The values below are calculated, not measured. They give the change in volume per atom and distance to the site's neighbours of 7 point defects in crystals that contain zinc, from PET-OMAD-S runs in UPET.

```
crystal   crystal structure                                              defect  change in volume (%)  mean distance to neighbours (Å)
HfZn2           cubic Laves                                              25% Ta                  −2.4                            2.993
MgZn2              P6_3/mmc                          Cd-doped, cell of 36 atoms                   0.1                            3.046
CaZn2Sb2              P-3m1                          Sr-doped, cell of 30 atoms                   1.1                            3.243
NaZnAs               P4/nmm  12.5% Te, +2.25% biaxial strain in the (001) plane                   1.8                            2.841
MgZnSe2                R-3m                          In-doped, cell of 28 atoms                   2.1                            2.746
ZnIr2B2              I4/mmm                          Au-doped, cell of 25 atoms                   2.4                            2.782
ZnSnAs2               P-4m2                          Bi-doped, cell of 32 atoms                   3.8                            2.820
```

The change in volume per atom is largest for Bi-doped ZnSnAs2 (3.8 %) and smallest for HfZn2 with 25% Ta (−2.4 %). Crystals with a larger change in volume per atom mostly have a smaller distance to the site's neighbours. There are exceptions. Among the departures from this tendency is Sr-doped CaZn2Sb2. Its change in volume per atom of 1.1 % exceeds the −2.4 % of HfZn2 with 25% Ta, whereas its distance to the site's neighbours (3.243 Å) is larger than the 2.993 Å found for HfZn2 with 25% Ta.